### The Young's modulus, elastic constant C11 and elastic constant C44 of crystals of three elements

For this comparison I took 9 crystals of three elements and calculated their Young's modulus, elastic constant C11 and elastic constant C44 with MACE-MPA-0, using MACE 0.3.16.

| crystal | Young's modulus (GPa) | C11 (GPa) | C44 (GPa) |
|---|---|---|---|
| Zn4Se3S (Pm-3m) | 93 | 116 | 39.4 |
| ScZrAg6 (P-6m2) | 84 | 116 | 35.2 |
| ScGe4Sn3 (Pm-3m) | 33 | 120 | 2.4 |
| CaHfO2 (R3m) | 50 | 150 | 21.5 |
| MnPdSi (P-62m) | 150 | 217 | 86.0 |
| Zr2Co3Os (R-3m) | 164 | 268 | 62.7 |
| ScGa3O6 (P-3m1) | 198 | 275 | 97.4 |
| MnNi9Pt2 (P4/mmm) | 241 | 284 | 123.4 |
| Ta3Co7Mo3 (R3m) | 229 | 341 | 74.7 |

- Of all the crystals in the table, MnNi9Pt2 has the highest Young's modulus, 241 GPa. The lowest Young's modulus, 33 GPa, belongs to ScGe4Sn3.
- I see a general tendency for the Young's modulus to be higher when the elastic constant C44 is higher. It is a tendency, not a law.
- The rule does not hold for MnPdSi compared with Zr2Co3Os. Its elastic constant C44 is higher (86.0 GPa versus 62.7 GPa), but its Young's modulus is lower (150 GPa versus 164 GPa).